For 14 point defects in crystals that contain sulfur, the table gives distance to the site's neighbours, change in volume per atom and maximum gap near the Fermi level. Everything in it was computed with rev-vdW-DF2 in VASP 6.6.1.

| crystal | crystal structure | defect | mean distance to neighbours (Å) | change in volume (%) | max. gap near the Fermi level (eV) |
|---|---|---|---|---|---|
| Sn4SeS3 | Imm2 | Ag-doped, cell of 24 atoms | 2.7868 | -2.6 | 0.524 |
| Ge8TeSe5S2 | Pm | 10% P | 2.4481 | -2.0 | 0.362 |
| HgS | P3_221 | 16.7% Cd | 2.5550 | -1.2 | 1.103 |
| Mo2Se3S | P3m1 | 8.33% As | 2.5284 | -1.0 | 0.335 |
| W2Se3S | P3m1 | As-doped, cell of 24 atoms | 2.5620 | -0.7 | 0.755 |
| W4Te5S3 | Cm | 20% Sb | 2.8003 | -0.3 | 0.353 |
| Ge4TeSe2S | Pm | Bi-doped, cell of 32 atoms | 2.8421 | 0.1 | 0.368 |
| WSeS | P-3m1 | Br-doped, cell of 24 atoms | 2.6559 | 0.2 | 0.360 |
| WMo3Se7S | P3m1 | Ta-doped, cell of 36 atoms | 2.5193 | 0.4 | 0.523 |
| ZrHfS4 | C2/m | 16.7% Bi | 2.7628 | 0.8 | 0.908 |
| MoSeS | P-3m1 | Sb-doped, cell of 36 atoms | 2.7721 | 1.3 | 0.200 |
| SnS2 | CdI2 type | Te-doped, cell of 27 atoms | 2.8779 | 2.8 | 0.896 |
| Ga3InS4 | P3m1 | Te-doped, cell of 32 atoms | 2.6243 | 3.1 | 0.978 |
| WS2 | P6_3/mmc | Sn-doped, cell of 24 atoms | 2.9763 | 4.0 | 0.362 |

The maximum gap near the Fermi level and the distance to the site's neighbours don't appear to be related in any obvious way here. Split the table by whether the crystals contain selenium: the 8 that do average 0.428 eV in maximum gap near the Fermi level, the others 0.767 eV.